The table below gives the minimum direct gap and electron affinity of 8 films that contain cadmium, all calculated with r2SCAN in VASP. All structures used here had first been relaxed with LDA.

```
crystal           crystal structure                     film  minimum direct gap (eV)  electron affinity (eV)
CdO(110)                zinc blende                   10.6 Å                     0.63                     5.2
CdSb(010)                      Pbca                    8.2 Å                     1.16                     3.7
CdSe(10-10)                       –  11 Å, Se at the surface                     1.63                     4.2
ZnCdPF(11-20)                 P-6m2                    8.1 Å                     1.76                     3.8
MgZn3CdS5(11-20)                R3m                    3.8 Å                     3.06                     3.2
Cd3TeSe2(10-10)                   –  11 Å, Te at the surface                     1.18                     4.0
ZnCd2Hg3Te6(010)                 Cm                    6.7 Å                     1.80                     3.6
CdTe(110)               zinc blende                   11.4 Å                     1.85                     3.6
```

A larger minimum direct gap generally goes with a smaller electron affinity in this table, with some exceptions. The tendency does not hold for CdSe(10-10) and CdSb(010). With a minimum direct gap of 1.63 eV, CdSe(10-10) exceeds CdSb(010) (1.16 eV), while its electron affinity of 4.2 eV is larger than the 3.7 eV of CdSb(010).